# Maximum zone-centre phonon frequency without LO shift, density and minimum optical phonon frequency across crystals of three elements

This page collects 13 crystals of three elements together with their maximum zone-centre phonon frequency without LO shift, density and minimum optical phonon frequency, which we calculated with SevenNet-l3i5+D3(BJ) using SevenNet.

| crystal | structure | max. phonon at Γ, no LO shift (cm⁻¹) | density (g/cm³) | min. optical phonon at Γ (cm⁻¹) |
|---|---|---|---|---|
| As2Te2Se | R3m | 212.75 | 6.5 | −43.49 |
| Hf4SeS7 | P3m1 | 353.23 | 6.4 | 17.07 |
| MoSeS | R3m | 416.83 | 6.3 | 172.31 |
| Al2AsP | R3m | 420.98 | 3.1 | 85.77 |
| GdBrO | P4/nmm | 487.16 | 7.0 | 71.25 |
| RbTlO | P4/nmm | 502.06 | 5.3 | 26.43 |
| ZnSn3O4 | I4mm | 530.20 | 5.8 | 76.75 |
| ScNbO4 | P-4m2 | 647.59 | 5.3 | −160.40 |
| AlIn2N3 | Imm2 | 677.70 | 6.0 | 106.18 |
| NbAlO4 | P-4m2 | 692.32 | 5.1 | −81.25 |
| ScAlO3 | Cm | 757.63 | 3.6 | 112.15 |
| ScAl3N4 | P3m1 | 821.28 | 3.3 | 113.00 |
| AlB6N7 | Fmm2 | 1376.39 | 2.3 | −115.72 |

- As a rule of thumb for this table, a higher density goes along with a lower maximum zone-centre phonon frequency without LO shift, though not in every case.
- One exception to this is AlIn2N3, which has a higher density than Al2AsP (6.0 g/cm³ against 3.1 g/cm³), yet its maximum zone-centre phonon frequency without LO shift of 677.70 cm⁻¹ is higher than the 420.98 cm⁻¹ of Al2AsP.
- Taken as a group, the 3 crystals that contain nitrogen have a mean maximum zone-centre phonon frequency without LO shift of 958.46 cm⁻¹, the others one of 502.08 cm⁻¹.
- Looking at the maximum zone-centre phonon frequency without LO shift, the values span from 212.75 cm⁻¹ for As2Te2Se to 1376.39 cm⁻¹ for AlB6N7.

Any row of the table that contains a negative frequency marks an imaginary mode, and a structure with such a mode is not stable in the arrangement shown.